In the table, 6 crystals of space group Pna2_1 are listed together with their band gaps, obtained from LDA calculations performed in SIESTA. All structures were relaxed beforehand with r2SCAN, and these geometries were kept for the present calculations. Mean atomic masses were derived from the formulas and are not outputs of the calculations.

| crystal | mean atomic mass (u) | band gap (eV) |
|---|---|---|
| NbSbO4 | 46 | 2.57 |
| ScAlN2 | 25 | 2.89 |
| InAlN2 | 42 | 1.75 |
| MnSiN2 | 28 | 1.12 |
| ZnSiN2 | 30 | 3.68 |
| ZnGeN2 | 42 | 2.13 |

The mean atomic masses and band gaps in the table show no consistent connection. Of the crystals listed, ZnSiN2 has the largest band gap, 3.68 eV, and MnSiN2 has the smallest band gap, 1.12 eV.